We report the volume per atom, formation energy and density of states near the Fermi level of 9 crystals that contain rhenium, calculated at the r2SCAN+D3(BJ) level with the unnamed plane-wave code.

| crystal | structure | volume per atom (Å³) | formation energy (eV/atom) | DOS within 0.2 eV of the Fermi level (states/eV per atom) |
|---|---|---|---|---|
| ReSnS4 | P-6m2 | 20.2 | -0.30 | 0.329 |
| TiReS4 | P-6m2 | 18.3 | -0.95 | 0.472 |
| ReMoS4 | P-6m2 | 17.9 | -0.74 | 0.590 |
| ReMoSeS3 | Pm | 18.3 | -0.67 | 0.496 |
| ReWTe2S2 | P-6m2 | 21.6 | -0.21 | 0.274 |
| ReWS4 | P-6m2 | 18.0 | -0.70 | 0.565 |
| NbReS4 | P-6m2 | 18.5 | -0.88 | 0.671 |
| ReSeS | P-6m2 | 19.1 | -0.27 | 0.952 |
| ReWTe2Se2 | P3m1 | 23.0 | -0.13 | 0.614 |

Where the volume per atom is larger, the formation energy is usually higher too. An exception is TiReS4, whose volume per atom of 18.3 Å³ exceeds that of ReMoS4 (17.9 Å³), yet whose formation energy (-0.95 eV/atom) is lower than that of ReMoS4 (-0.74 eV/atom). An additional deviation involves NbReS4 and ReWS4. Despite a larger volume per atom of 18.5 Å³ against 18.0 Å³ for ReWS4, NbReS4 has a formation energy of -0.88 eV/atom, which is lower than the value of -0.70 eV/atom for ReWS4. On average, volume per atom is 20.9 Å³ for the 3 crystals that contain tungsten and 18.7 Å³ for the rest.

These results do not establish that every crystal listed can be made, and some are known only from calculations.